**Computed density and mean nearest-neighbour distance of crystals of space group Cm**

This table covers 16 crystals of space group Cm. Its columns show the density and mean nearest-neighbour distance. Each value is the result of a calculation with PBEsol, done in VASP.

```
crystal         density (g/cm³)  mean nearest-neighbour distance (Å)
NaLaZr2O6                  5.26                               2.1255
SiGe3Sn2N8                 6.56                               1.9462
GaIn4Sb4P                  5.56                               2.6461
CrCdTe2                    5.59                               2.6878
Al3Ga2InP6                 3.42                               2.3700
Al5Sb4As                   4.13                               2.6033
ZrTaNb4N6                  9.28                               2.2119
Nb2AsP                     7.42                               2.5456
Ti4TaW3C4                 10.70                               2.0888
Sc4AlGa3In2N10             6.13                               2.1695
Zn5CdSe3S3                 4.93                               2.3670
Zn3Hg2Te3S2                6.44                               2.5569
As2PN5                     4.91                               1.7682
Si7C5                      2.86                               1.7755
NbW2C3                    12.93                               2.1828
GaIn2As2N                  5.97                               2.2038
```

Does the mean nearest-neighbour distance follow the density here? Not in any clear way. NbW2C3 has the highest density in the table, at 12.93 g/cm³. Si7C5 has the lowest, at 2.86 g/cm³. Compare Zn5CdSe3S3 and As2PN5. Their density barely differs: 4.93 g/cm³ against 4.91 g/cm³. Their mean nearest-neighbour distance does: 2.3670 Å against 1.7682 Å.